We calculated the mean nearest-neighbour distance and energy above the bulk of 10 sheets that contain arsenic. The method was LDA, and the program was CP2K 2026.2.

| crystal | form | mean nearest-neighbour distance (Å) | energy above the bulk (J/m²) |
|---|---|---|---|
| Cd2AsI | single layer | 2.65 | 0.185 |
| CoNiAsI | 2 layers | 2.30 | 0.350 |
| BAs | 4 layers | 1.93 | 0.164 |
| As2Te2S | 3 layers | 2.73 | 0.234 |
| MoAsF | 2 layers | 2.28 | 0.272 |
| GeAsSe | single layer | 2.37 | 0.261 |
| MoAsBr | 2 layers | 2.55 | 0.706 |
| Sb2As2Te3Se3 | 2 layers | 2.65 | 0.408 |
| TiAsI | 2 layers | 2.59 | 0.360 |
| GaB3AsN3 | single layer | 1.55 | 0.242 |

The mean nearest-neighbour distance is largest for As2Te2S (2.73 Å) and smallest for GaB3AsN3 (1.55 Å). We see no clear link between the energy above the bulk and the mean nearest-neighbour distance in these data.